Volume per atom, band gap and effective hole mass for a set of crystals that contain zirconium

The table below holds the volume per atom, band gap and effective hole mass for 7 crystals that contain zirconium. All values are computed with r2SCAN in the unnamed plane-wave code.

| crystal | structure | volume per atom (Å³) | band gap (eV) | hole mass (mₑ) |
|---|---|---|---|---|
| Zr2HfTiSe8 | P-4m2 | 23.40 | 0.3 | 0.3 |
| Zr4S5O3 | Pm | 18.79 | 1.1 | 0.7 |
| Zr2HfSi3O12 | P2 | 15.52 | 5.4 | 2.5 |
| CaZr2PbO6 | I-42m | 13.61 | 3.8 | 1.3 |
| ZrTiPb2O6 | Fm-3m | 13.22 | 2.8 | 0.5 |
| Zr2HfO6 | P-3m1 | 10.92 | 3.9 | 0.7 |
| ZrSiGeSnO8 | P-1 | 10.35 | 3.2 | 1.7 |

The effective hole mass is largest for Zr2HfSi3O12, at 2.5 mₑ, and smallest for Zr2HfTiSe8, at 0.3 mₑ. Crystals with a larger effective hole mass mostly have a larger band gap as well. Against this tendency, the band gap of ZrSiGeSnO8 (3.2 eV) is smaller than that of Zr2HfO6 (3.9 eV), although ZrSiGeSnO8 has a larger effective hole mass (1.7 mₑ against 0.7 mₑ).